Here are change in volume per atom, substitution energy and distance to the site's neighbours for 8 point defects in crystals that contain tungsten. Every value was calculated with PET-MAD-S 1.6, using UPET.

| crystal | crystal structure | defect | change in volume (%) | substitution energy (eV) | mean distance to neighbours (Å) |
|---|---|---|---|---|---|
| WMo7N8 | Pmm2 | Sn-doped, cell of 32 atoms | 2.689 | 3.14 | 2.4116 |
| Ir3W | P6_3/mmc | Ag-doped, cell of 24 atoms | 0.592 | 2.20 | 2.7746 |
| TaW2N3 | P-6m2 | S-doped, cell of 24 atoms | 4.515 | 1.45 | 2.3901 |
| Ta2W | P4/mmm | Hf-doped, cell of 24 atoms | 0.770 | 0.23 | 2.9118 |
| WSiGe | I4mm | Al-doped, cell of 27 atoms | 0.434 | -0.25 | 2.6813 |
| WMoO6 | P4mm | Nb-doped, cell of 32 atoms | 0.860 | -1.22 | 1.9201 |
| WSiC2 | R3m | N-doped, cell of 28 atoms | -0.646 | -1.73 | 2.0002 |
| Ta2W2CN3 | Cmm2 | Nb-doped, cell of 32 atoms | 0.399 | -2.11 | 2.2342 |

- Crystals with a higher substitution energy mostly have a larger change in volume per atom as well, though not in every case.
- An exception shows up with Ag-doped Ir3W, whose substitution energy of 2.20 eV is higher than that of Nb-doped WMoO6 (-1.22 eV). Its change in volume per atom, 0.592 %, is nonetheless smaller than the 0.860 % of Nb-doped WMoO6.
- The 3 crystals that contain nitrogen have a mean change in volume per atom of 2.534 %, the others one of 0.402 %.

Energies refer to neutral defects, with atoms exchanged with the pure elements.